## Films that contain gallium: computed band gap, surface energy and mean nearest-neighbour distance

The band gap, surface energy and mean nearest-neighbour distance given below were computed for 9 films that contain gallium at the PBE+D3(BJ) level, with CP2K 2026.2 used for all runs.

```json
[
  {"crystal": "Al2GaB3P3N3(10-10)", "crystal structure": "P31m", "film": "14.3 Å", "band gap (eV)": 1.4, "surface energy (J/m²)": 1.7, "mean nearest-neighbour distance (Å)": 1.7366},
  {"crystal": "Ga2SiGeO7(010)", "crystal structure": "Cm", "film": "8.1 Å", "band gap (eV)": 2.0, "surface energy (J/m²)": 1.5, "mean nearest-neighbour distance (Å)": 1.7502},
  {"crystal": "Al2GaN3(010)", "crystal structure": "Imm2", "film": "4.7 Å", "band gap (eV)": 1.6, "surface energy (J/m²)": 2.7, "mean nearest-neighbour distance (Å)": 1.8373},
  {"crystal": "LiGaO2(110)", "crystal structure": "P4/mmm", "film": "8.5 Å", "band gap (eV)": 0.7, "surface energy (J/m²)": 0.8, "mean nearest-neighbour distance (Å)": 1.9662},
  {"crystal": "Ga2Se3(010)", "crystal structure": "Cc", "film": "11.7 Å", "band gap (eV)": 1.3, "surface energy (J/m²)": 0.5, "mean nearest-neighbour distance (Å)": 2.3884},
  {"crystal": "Al2GaAs2P(010)", "crystal structure": "Imm2", "film": "6.0 Å", "band gap (eV)": 0.4, "surface energy (J/m²)": 1.1, "mean nearest-neighbour distance (Å)": 2.4054},
  {"crystal": "AlGaBiAs(11-20)", "crystal structure": "R3m", "film": "4.3 Å", "band gap (eV)": 1.3, "surface energy (J/m²)": 0.5, "mean nearest-neighbour distance (Å)": 2.5136},
  {"crystal": "GaIn2Sb2P(010)", "crystal structure": "Imm2", "film": "13.3 Å", "band gap (eV)": 0.0, "surface energy (J/m²)": 0.6, "mean nearest-neighbour distance (Å)": 2.5906},
  {"crystal": "GaAlSb2(11-20)", "crystal structure": "R3m", "film": "6.6 Å", "band gap (eV)": 0.0, "surface energy (J/m²)": 0.7, "mean nearest-neighbour distance (Å)": 2.6719}
]
```

A pair with nearly identical mean nearest-neighbour distance is Ga2Se3(010) and Al2GaAs2P(010), at 2.3884 Å and 2.4054 Å. Their values of band gap, 1.3 eV and 0.4 eV, are quite different. A larger mean nearest-neighbour distance mostly goes together with a smaller band gap in this table. Exceptions exist, such as AlGaBiAs(11-20) compared with LiGaO2(110). The mean nearest-neighbour distance of AlGaBiAs(11-20) (2.5136 Å) is larger than that of LiGaO2(110) (1.9662 Å), but its band gap (1.3 eV) is larger than 0.7 eV.